Titanium vacancies: defect formation energy, maximum shift of a host atom and outward shift of the neighbours

This table holds calculated defect formation energy, maximum shift of a host atom and outward shift of the neighbours for 7 titanium vacancies. The method was PET-OMAD-S, and the program was UPET.

```
crystal    crystal structure                                              defect  defect formation energy (eV)  max. shift of a host atom (Å)  mean outward shift of neighbours (Å)
HfTi4N4                 I4/m                        Ti vacancy, cell of 35 atoms                           4.0                           0.09                                 0.052
Ti5CN4                  C2/m  Ti vacancy (next to 1 C and 5 N), cell of 29 atoms                           4.4                           0.10                                 0.060
TiTaNbC3                I4mm                        Ti vacancy, cell of 29 atoms                           6.2                           0.06                                 0.041
HfTi3C2N2               Pmmm  Ti vacancy (next to 2 C and 4 N), cell of 31 atoms                           5.4                           0.13                                 0.100
TiTaSi4                 Amm2                        Ti vacancy, cell of 29 atoms                           2.6                           0.18                                -0.094
Ti5V3Si8                Cmmm          Ti vacancy (site 1 of 3), cell of 31 atoms                           1.4                           0.21                                -0.049
ZrTiH2                  Pmmm                        Ti vacancy, cell of 31 atoms                           2.1                           0.16                                -0.076
```

The maximum shift of a host atom spans from 0.06 Å for the Ti vacancy in TiTaNbC3 to 0.21 Å for the Ti vacancy in Ti5V3Si8. In most cases, where the maximum shift of a host atom is larger, the defect formation energy is lower. The trend fails for the Ti vacancy in HfTi3C2N2 against the Ti vacancy in HfTi4N4. Maximum shift of a host atom: 0.13 Å and 0.09 Å. Defect formation energy: 5.4 eV and 4.0 eV. The defect formation energy of the Ti vacancy in HfTi3C2N2 is higher despite the larger maximum shift of a host atom. The 3 crystals that contain carbon have a mean maximum shift of a host atom of 0.10 Å. The rest average 0.16 Å.